For 11 point defects in crystals that contain gallium we compute the distance to the site's neighbours and change in volume per atom with PBEsol in VASP. The table gives the values.

```
crystal	crystal structure	defect	mean distance to neighbours (Å)	change in volume (%)
Sc4GaN5	R-3m	In-doped, cell of 40 atoms	2.251	1.6
AlGa3O6	R3	8.33% Sn	2.109	3.2
Al5Ga3N8	P3m1	8.33% Si	1.782	0.0
Al4Ga4AsP7	P3m1	14.3% Ge	2.485	1.6
Ga2In4As5P	P3m1	Si-doped, cell of 36 atoms	2.541	-0.3
Ga3PN2	P3m1	Ge-doped, cell of 36 atoms	1.918	0.6
GaIn3Sb3P	Pmm2	Hg-doped, cell of 32 atoms	2.756	0.8
Al5GaN6	P3m1	5.56% C	1.954	0.9
Al3Ga2P5	R3m	25% Si	2.294	-0.8
GaFe3	Cu3Au type	12.5% Zn	2.540	-0.1
GaSb	wurtzite	Mg-doped, cell of 36 atoms	2.738	0.4
```

The change in volume per atom is largest for AlGa3O6 with 8.33% Sn, at 3.2 %, and smallest for Al3Ga2P5 with 25% Si, at -0.8 %. We find no clear connection between the change in volume per atom and the distance to the site's neighbours here.